The minimum optical phonon frequency and basal-plane Drude plasma energy listed here for 9 crystals that contain germanium are calculated values. We obtained them with PBEsol in the unnamed code.

\begin{tabular}{lrr}
\hline
crystal & min. optical phonon at Γ (cm⁻¹) & basal-plane Drude plasma energy (eV) \\
\hline
LiZnGe (P6\_3mc) & 52.46 & 5.13 \\
TaNbGe (P3m1) & 133.20 & 4.73 \\
TiIrRuGe (P4mm) & 92.95 & 4.19 \\
TaRuGe (P-6m2) & 116.43 & 5.06 \\
InAg2Ge (P4/mmm) & 62.96 & 8.16 \\
Pt4SiGe (P4/mmm) & 76.09 & 5.78 \\
WMoSi2Ge2 (P4mm) & 137.27 & 2.31 \\
TiWGe2 (P4mm) & 125.15 & 5.79 \\
PdSiGe (P4/nmm) & -166.34 & 7.63 \\
\hline
\end{tabular}

The highest basal-plane Drude plasma energy here is that of InAg2Ge, 8.16 eV, and the lowest is that of WMoSi2Ge2, 2.31 eV. Across the table, a higher minimum optical phonon frequency tends to go with a lower basal-plane Drude plasma energy. Compare TiWGe2 with LiZnGe. Although TiWGe2 has the higher minimum optical phonon frequency (125.15 cm⁻¹, against 52.46 cm⁻¹), its basal-plane Drude plasma energy of 5.79 eV is higher than the 5.13 eV of LiZnGe.

When a frequency in the phonon table is negative, read it as imaginary. This indicates that the crystal is not stable in the structure we computed.